## Data brief: elastic constant C13, c-axis thermal expansion coefficient at 300 K and bulk modulus of crystals of two elements

This brief records the elastic constant C13, c-axis thermal expansion coefficient at 300 K and bulk modulus calculated for 19 crystals of two elements. All values came from PBEsol calculations run in VASP.

```
crystal,C13 (GPa),c-axis thermal expansion coefficient at 300 K (×10⁻⁶/K),bulk modulus (GPa)
ReB2 (P6_3/mmc),138.2,3.6,362
NiRu (R-3m),155.2,8.4,285
TaNi2 (I4/mmm),157.7,9.0,236
CuPt (R-3m),144.2,14.1,230
CrSi2 (P6_422),111.9,6.3,211
BePd2 (I4/mmm),141.9,9.4,194
HfPd2 (I4/mmm),135.8,11.4,181
HfAu2 (I4/mmm),137.4,10.3,179
AlNi (WC type),106.0,7.7,157
CoSb (NiAs type),103.9,10.0,153
TiSe (WC type),90.1,8.4,129
CoBi (NiAs type),91.8,7.8,124
PdTe (NiAs type),86.1,12.6,117
InAu2 (I4/mmm),108.4,17.7,115
Al2Cu (CdI2 type),87.5,10.4,105
Si5Ge (P3m1),41.0,3.0,90
Si2Sn (P3m1),34.9,3.5,69
CdS (P6_3mc),44.9,3.5,62
Sr2Bi (I4/mmm),13.8,12.9,27
```

InAu2 had the largest c-axis thermal expansion coefficient at 300 K, at 17.7 ×10⁻⁶/K, and Si5Ge the smallest, at 3.0 ×10⁻⁶/K. No clear relation between the c-axis thermal expansion coefficient at 300 K and the elastic constant C13 appeared in this table. The 3 crystals that contain silicon had a mean c-axis thermal expansion coefficient at 300 K of 4.3 ×10⁻⁶/K. The others had a mean of 9.8 ×10⁻⁶/K.